# Band gap, electron affinity, mean nearest-neighbour distance and surface energy of films with (10-10) faces

The table below lists the band gap, electron affinity, mean nearest-neighbour distance and surface energy of 14 films with (10-10) faces, calculated with r2SCAN in the unnamed code.

| crystal | crystal structure | film | band gap (eV) | electron affinity (eV) | mean nearest-neighbour distance (Å) | surface energy (J/m²) |
|---|---|---|---|---|---|---|
| ThNa2F6(10-10) | P-62m | 15.6 Å | 7.170 | 1.094 | 2.25 | 0.3 |
| LaYO3(10-10) | R32 | 6.9 Å | 3.235 | 1.340 | 2.20 | 1.0 |
| K2Ge2Pb2O7(10-10) | P-3 | 15.0 Å | 2.881 | 2.092 | 1.96 | 0.7 |
| Al5GaN6(10-10) | P31m | 14.1 Å | 3.494 | 2.513 | 1.86 | 2.5 |
| AlN(10-10) | wurtzite | 16.3 Å | 3.260 | 2.533 | 1.85 | 2.4 |
| Al2S3(10-10) | R-3c | 3.5 Å | 3.486 | 3.067 | 2.28 | 0.2 |
| AlAgO2(10-10) | P6_3/mmc | 5.0 Å | 1.573 | 3.665 | 1.90 | 1.0 |
| GaAs(10-10) | wurtzite | 7.0 Å | 1.461 | 3.741 | 2.40 | 0.6 |
| GaP(10-10) | wurtzite | 16.6 Å | 1.643 | 3.774 | 2.33 | 0.8 |
| SiO2(10-10) | P3_121 | 10.0 Å | 4.540 | 3.857 | 1.59 | 2.2 |
| Al3In3Sb2AsP3(10-10) | P31m | 12.6 Å | 0.966 | 3.906 | 2.48 | 0.3 |
| InAs(10-10) | wurtzite | 7.4 Å | 1.126 | 4.018 | 2.60 | 0.5 |
| InN(10-10) | wurtzite | 9.2 Å | 0.470 | 4.737 | 2.10 | 1.4 |
| Zn2CdHg3Se3S3(10-10) | P31m | 18.5 Å | 1.026 | 4.777 | 2.43 | 0.3 |

The band gap was largest for ThNa2F6(10-10) (7.170 eV) and smallest for InN(10-10) (0.470 eV). A larger band gap mostly went together with a smaller electron affinity. SiO2(10-10) and K2Ge2Pb2O7(10-10) went against this trend. SiO2(10-10) had the larger band gap of the two (4.540 eV against 2.881 eV), yet its electron affinity was larger: 3.857 eV against 2.092 eV. The 3 crystals that contain indium had a mean band gap of 0.854 eV, the others one of 3.070 eV.